This table holds maximum atomic spin moment and gap between filled and empty levels of 7 point defects in crystals that contain tantalum. None of it is measured. I calculated everything with LAK in VASP 6.6.1. I relaxed all crystal structures with PBEsol before these calculations.

| crystal | crystal structure | defect | max. spin moment of an atom (μB) | gap between filled and empty levels (eV) |
|---|---|---|---|---|
| Ta2NbVO10 | Pm | 10% N | 0.603 | 0.692 |
| TaAlPb2O6 | Pmm2 | O vacancy (site 2 of 5), cell of 39 atoms | 0.000 | 0.059 |
| LuTaO4 | C2/c | W-doped, cell of 24 atoms | 0.773 | 0.850 |
| Ba2TaAlO6 | Fm-3m | Ta vacancy, cell of 39 atoms | 0.475 | 0.000 |
| LaLuTa2O8 | C2 | Ta interstitial, cell of 25 atoms | 0.295 | 0.562 |
| Li2TaNbO6 | R3 | Pd-doped, cell of 40 atoms | 0.789 | 0.000 |
| LiTaGeO5 | C2/c | Ta-on-Ge antisite, cell of 32 atoms | 0.334 | 0.173 |

In this table the gap between filled and empty levels does not follow the maximum atomic spin moment in any clear way.